Minimum direct gaps of crystals of space group Pbcn

Below, the table shows the minimum direct gaps of 9 crystals of space group Pbcn, as we calculate them with LDA in GPAW. Before these calculations, we relax the crystal structures with PBEsol. We do not calculate the mean atomic mass. We take it from the formula of each crystal.

\begin{tabular}{lrr}
\hline
crystal & minimum direct gap (eV) & mean atomic mass (u) \\
\hline
Y2O3 & 4.25 & 45.16 \\
Ga2O3 & 2.63 & 37.49 \\
HfO2 & 4.61 & 70.16 \\
GeO2 & 1.80 & 34.88 \\
La2O3 & 3.90 & 65.16 \\
TiO2 & 2.66 & 26.62 \\
SnO2 & 1.20 & 50.24 \\
Al2O3 & 5.56 & 20.39 \\
In2O3 & 0.88 & 55.53 \\
\hline
\end{tabular}

In this table, the minimum direct gap and the mean atomic mass show no clear relation. Al2O3 has the largest minimum direct gap in the table (5.56 eV), and In2O3 has the smallest minimum direct gap (0.88 eV).